Distance to the site's neighbours and change in volume per atom of point defects in crystals that contain gallium

Below, distance to the site's neighbours and change in volume per atom for 6 point defects in crystals that contain gallium. All of it was calculated in VASP at the BEEF-vdW level.

```
crystal    crystal structure                                                                defect  mean distance to neighbours (Å)  change in volume (%)
LaGaO3                  R-3c                                            Al-doped, cell of 40 atoms                            1.940                −1.095
GaIn4SbP4                R3m                                            Se-doped, cell of 30 atoms                            2.746                 2.105
GaFe3             Cu3Au type                                            Cd-doped, cell of 32 atoms                            2.669                 1.733
GaN              zinc blende                                            Li-doped, cell of 32 atoms                            2.075                 0.191
GaInO3              P6_3/mmc                                            Ni-doped, cell of 40 atoms                            1.954                −0.250
GaBAsP                   R3m  Si-doped, −1.2% biaxial strain in the (0001) plane, cell of 28 atoms                            2.280                 0.139
```

Crystals with a larger change in volume per atom tend to have a larger distance to the site's neighbours as well, though not in every case. The trend fails for Li-doped GaN and Si-doped GaBAsP. Li-doped GaN leads in change in volume per atom, 0.191 % to 0.139 %, and yet its distance to the site's neighbours of 2.075 Å is smaller than the 2.280 Å of Si-doped GaBAsP. The change in volume per atom spans from Al-doped LaGaO3, at −1.095 %, to Se-doped GaIn4SbP4, at 2.105 %.